For 13 films with (11-20) faces, the surface energy and minimum direct gap were calculated in VASP with LDA. The results are tabulated here.

```
crystal             crystal structure    film  surface energy (J/m²)  minimum direct gap (eV)
In4As3N(11-20)                    R3m  10.2 Å                    0.4                    0.353
AlGa4As3P2(11-20)                 R3m   5.9 Å                    0.9                    0.386
AlGa4P5(11-20)                    R3m   5.7 Å                    1.1                    0.446
Al2GaP3(11-20)                   P3m1   5.8 Å                    1.1                    0.492
YScAlN3(11-20)                   P3m1   4.7 Å                    2.7                    0.613
Al3BAs4(11-20)                    R3m   9.6 Å                    0.7                    0.645
Li3Sb(11-20)                 P6_3/mmc   6.8 Å                    0.7                    0.863
ScGaN2(11-20)                    R-3m   6.2 Å                    2.3                    1.078
Al2Ga2InAs5(11-20)                R3m   8.1 Å                    0.8                    1.339
ZnCdPF(11-20)                   P-6m2   6.1 Å                    0.5                    1.361
GaAl3As4(11-20)                   R3m   8.0 Å                    0.9                    1.408
Be2Cd2HgTe5(11-20)                R3m   6.4 Å                    0.3                    1.513
MgZnO2(11-20)                     R3m   8.0 Å                    1.4                    1.856
```

Across these crystals, the minimum direct gap does not follow the surface energy in any clear way. Range of the minimum direct gap: from 0.353 eV for In4As3N(11-20) to 1.856 eV for MgZnO2(11-20).